## Change in volume per atom and distance to the site's neighbours across a set of point defects in crystals that contain oxygen

The table below gives the change in volume per atom and distance to the site's neighbours of 18 point defects in crystals that contain oxygen, calculated with MACE-MPA-0 in MACE 0.3.16.

```
crystal     crystal structure                                              defect  change in volume (%)  mean distance to neighbours (Å)
TlW6O18                  P6mm                          Mn-doped, cell of 25 atoms                -2.585                            1.931
HfO2                   P2_1/c                          Cu-doped, cell of 24 atoms                -1.001                            2.175
WO3                    P6/mmm                          Cu-doped, cell of 24 atoms                -0.775                            1.949
Sr3BPO3              P6_3/mmc                                             12.5% S                -0.206                            3.306
LaCrO3                   R-3c                          Ba-doped, cell of 40 atoms                 0.414                            2.803
BaBe3O4                 P-62c                           N-doped, cell of 64 atoms                 0.433                            1.660
Gd4TiSe4O4               C2/m                                              25% Cl                 0.602                            3.112
BeO                  wurtzite  4.17% Li, +2.4% biaxial strain in the (0001) plane                 0.892                            1.877
LaAlO3                   R-3c                                            7.14% Ni                 0.990                            2.031
CaTiO3                   Pnma                          Ta-doped, cell of 40 atoms                 1.345                            1.995
BaTiO3                    R3m                                             8.33% N                 2.046                            1.776
In2Si2O7                Fd-3m                          Ga-doped, cell of 44 atoms                 2.237                            1.990
AlGaO3                    R3c                                             8.33% F                 2.592                            2.163
FeAsO3                    R3m                          Ti-doped, cell of 30 atoms                 4.316                            1.847
TiTaO4                 I4_1md                          Pb-doped, cell of 36 atoms                 4.829                            2.404
Al5HO8                 P6_3mc                          Sn-doped, cell of 28 atoms                 5.142                            2.110
Ba2TiSnO6                Amm2                          As-doped, cell of 30 atoms                 6.475                            2.443
CdSO4                  Pmn2_1                           P-doped, cell of 24 atoms                 8.330                            2.093
```

Sorting the table by change in volume per atom does not put the distance to the site's neighbours in any recognisable order. Of all the crystals listed, Sr3BPO3 with 12.5% S has the largest distance to the site's neighbours (3.306 Å) and N-doped BaBe3O4 the smallest (1.660 Å).